# Table of surface energy and minimum direct gap: films with (100) faces that contain antimony

The table below lists the surface energy and minimum direct gap of 7 films with (100) faces that contain antimony, all calculated with PBE in VASP.

```
crystal           crystal structure    film  surface energy (J/m²)  minimum direct gap (eV)
Sr4Sb2O(100)                 I4/mmm  10.0 Å                  0.676                      0.4
Al2SbAs(100)                  P-4m2  19.1 Å                  0.587                      1.2
AlGa2Sb3(100)                  Imm2   8.8 Å                  0.477                      0.8
Al2Ga2InSb5(100)               Imm2   8.9 Å                  0.456                      0.8
In3SbAs2(100)                  Imm2   8.9 Å                  0.389                      0.8
LaSbSe2O(100)                P4/nmm   8.1 Å                  0.350                      0.9
CdSb2(100)                   Pna2_1  22.7 Å                  0.194                      0.7
```

The surface energy spans from 0.194 J/m² for CdSb2(100) up to 0.676 J/m² for Sr4Sb2O(100). We see no clear connection between surface energy and minimum direct gap across these crystals.